### Mean nearest-neighbour distance, density and minimum direct gap across a set of crystals that contain nitrogen

The following table summarises calculated mean nearest-neighbour distance, density and minimum direct gap for 19 crystals that contain nitrogen, obtained with PBEsol in SIESTA 5.4.2.

```
crystal     structure  mean nearest-neighbour distance (Å)  density (g/cm³)  minimum direct gap (eV)
BNO4              I-4                               1.4081            3.053                     6.12
Si3N4           I-43d                               1.7519            3.441                     4.03
Si3Ge3N8           Pm                               1.7704            4.253                     3.30
GaAlN2         Pmn2_1                               1.9081            4.697                     2.92
YAlN2            P3m1                               1.9866            4.204                     2.35
AlGa4N5         I-4m2                               1.9380            5.521                     2.12
YGa3N4          P-43m                               2.0189            5.632                     1.88
ScAl2In3N6         Cm                               1.9957            5.351                     1.41
Al3In2N5          R3m                               1.9396            5.048                     1.06
Sc5InN6          C2/m                               2.2205            5.111                     0.94
AlGaIn2N4          Cm                               1.9813            5.981                     0.93
ScGa2In3N6         Cm                               2.0304            6.043                     0.86
Al3In2P4N          Cm                               2.2740            3.696                     0.73
NaFeN          P6_3mc                               2.0426            4.130                     0.59
Sc3InN4        I4/mmm                               2.2308            5.463                     0.58
ScAlN2         P4/mmm                               2.1497            4.161                     0.58
SnH5CI3N2        Amm2                               1.7023            3.656                     0.56
ScInN2          P-6m2                               2.1568            5.523                     0.53
Ga3P2N          I-4m2                               2.2000            4.598                     0.24
```

The minimum direct gap and the mean nearest-neighbour distance broadly move in opposite directions. Where the minimum direct gap is larger, the mean nearest-neighbour distance is usually smaller. A counterexample is provided by YGa3N4, whose minimum direct gap of 1.88 eV is larger than the 0.56 eV of SnH5CI3N2, while its mean nearest-neighbour distance of 2.0189 Å is larger than that of SnH5CI3N2, which is 1.7023 Å. The two ends of the range in mean nearest-neighbour distance are marked by Al3In2P4N, with 2.2740 Å, and by BNO4, with 1.4081 Å.